Density and volume per atom of crystals of two elements

The table holds calculated density and volume per atom for 9 crystals of two elements. The method was LDA, and the program was GPAW 26.7.0. Unlike the other values, the mean atomic mass follows directly from the formula.

```
crystal           density (g/cm³)  mean atomic mass (u)  volume per atom (Å³)
CrPt5 (Cmmm)                19.99                171.23                 14.22
PtRu (CsCl type)            17.32                148.07                 14.19
Hf2Cu (I4/mmm)              13.29                140.18                 17.51
TaMo2 (I4/mmm)              13.19                124.28                 15.65
TiMo (C2/m)                  7.88                 71.91                 15.15
CeTe (rock salt)             7.52                133.86                 29.54
SnC (wurtzite)               7.04                 65.36                 15.42
GaTe (P-6m2)                 5.72                 98.66                 28.65
SiGe (Pmma)                  3.99                 50.36                 20.93
```

There is a trend. A higher density tends to go with a smaller volume per atom. Not every pair follows the trend. Take Hf2Cu and TiMo, with a density of 13.29 g/cm³ and 7.88 g/cm³. The volume per atom values are 17.51 Å³ and 15.15 Å³. So the volume per atom of Hf2Cu is larger, against the trend. The mean atomic mass of Hf2Cu is 140.18 u, and that of TiMo is 71.91 u. Density is mean atomic mass over volume per atom. The heavier atoms more than make up for the larger volume per atom, so Hf2Cu is the denser of the two. Of all the crystals, CeTe has the largest volume per atom. It is 29.54 Å³. At the other end stands PtRu, with 14.19 Å³.